For 16 crystals of space group P2/m we compute the formation energy, mean nearest-neighbour distance and Poisson's ratio with MACE-MPA-0, using MACE 0.3.16, and collect the results in the table below.

```
crystal,formation energy (eV/atom),mean nearest-neighbour distance (Å),Poisson's ratio
LiGa2Ag,-0.1884,2.78,0.345
Cu3AuSn4,-0.0610,2.66,0.361
YSc2AlN4,-1.5540,2.23,0.231
MnFeCo3Pd3,-0.0044,2.60,0.306
ScIn3Cu4O8,-1.5721,1.94,0.368
Co3Ni,0.0004,2.46,0.297
NaFe2S4,-0.5392,2.35,0.297
Hf3NbO8,-3.4188,2.09,0.316
TaMoAs4,-0.3631,2.60,0.259
LiMgGa2,-0.2317,2.83,0.285
ZrHfTi2N4,-1.7413,2.16,0.282
Co2RhRu,0.3167,2.41,0.387
ScAlCu2O4,-2.3097,1.89,0.326
Co5Si3Ge2,-0.2735,2.38,0.403
Y2GaInN4,-0.7426,2.32,0.331
Fe3NiPt3Ir,-0.0935,2.63,0.306
```

The Poisson's ratio spans a range from 0.231 for YSc2AlN4 to 0.403 for Co5Si3Ge2. Across the table, the Poisson's ratio and the formation energy vary without a recognizable pattern. These calculations leave open whether each of the crystals can actually be made, and some are known only on paper.